# Distance to the site's neighbours and change in volume per atom calculated for aluminium-doped crystals that contain sulfur

The following table reports calculated distance to the site's neighbours and change in volume per atom for 8 aluminium-doped crystals that contain sulfur, obtained with PBEsol in the unnamed plane-wave code.

| crystal | crystal structure | defect | mean distance to neighbours (Å) | change in volume (%) |
|---|---|---|---|---|
| Zn2SeS | P3m1 | Al-doped, cell of 32 atoms | 2.355 | 1.2 |
| ZnS | R3m | Al-doped, cell of 40 atoms | 2.289 | 0.6 |
| ThSiS | I4/mmm | Al-doped, cell of 30 atoms | 2.935 | 0.5 |
| PtS | P4_2/mmc | Al-doped, cell of 32 atoms | 2.409 | -0.1 |
| CdHgTeS | R3m | Al-doped, cell of 28 atoms | 2.529 | -0.5 |
| Cd3Hg2SeS4 | I-4m2 | Al-doped, cell of 30 atoms | 2.290 | -0.5 |
| Cu2HgGeS4 | I-42m | Al-doped, +1.5% biaxial strain in the (001) plane, cell of 32 atoms | 2.307 | -0.5 |
| Hg2SeS | P3m1 | Al-doped, cell of 32 atoms | 2.405 | -0.6 |

The distance to the site's neighbours and the change in volume per atom vary largely independently of one another in the present data. The distance to the site's neighbours ranges from 2.289 Å for Al-doped ZnS to 2.935 Å for Al-doped ThSiS. A comparison of Al-doped ZnS and Al-doped Cd3Hg2SeS4 reveals a clear difference in change in volume per atom (0.6 % and -0.5 %) despite nearly equal values of the distance to the site's neighbours (2.289 Å and 2.290 Å).